## Calculated band gap, electron affinity, mean nearest-neighbour distance and ionisation energy of films with (110) faces that contain tellurium

For 6 films with (110) faces that contain tellurium, the table gives the band gap, electron affinity, mean nearest-neighbour distance and ionisation energy as calculated with WC in SIESTA.

| crystal | crystal structure | film | band gap (eV) | electron affinity (eV) | mean nearest-neighbour distance (Å) | ionisation energy (eV) |
|---|---|---|---|---|---|---|
| BaCdTe2(110) | – | 10 Å, Cd at the surface | 0.4 | 5.277 | 3.0769 | 5.69 |
| BaSrTe2(110) | – | 10 Å, Sr at the surface | 2.1 | 1.966 | 3.2724 | 4.05 |
| GeSnTe2(110) | P4/mmm | 6.1 Å | 0.4 | 3.695 | 2.8262 | 4.07 |
| BaPbTe2(110) | – | 10 Å, Pb at the surface | 0.8 | 4.508 | 3.2161 | 5.34 |
| BaTe(110) | – | 10 Å, Ba at the surface | 2.0 | 1.682 | 3.3519 | 3.72 |
| SrTe(110) | rock salt | 7.1 Å | 1.1 | 2.324 | 3.2565 | 3.40 |

For mean nearest-neighbour distance, the values run between 2.8262 Å for GeSnTe2(110) and 3.3519 Å for BaTe(110). Most crystals that have a larger mean nearest-neighbour distance also show a larger band gap. Compare BaTe(110) with BaSrTe2(110): BaTe(110) has the larger mean nearest-neighbour distance, 3.3519 Å against 3.2724 Å, while its band gap of 2.0 eV is smaller than the 2.1 eV of BaSrTe2(110). BaSrTe2(110) and SrTe(110) have nearly the same mean nearest-neighbour distance (3.2724 Å and 3.2565 Å), but clearly different band gaps (2.1 eV and 1.1 eV).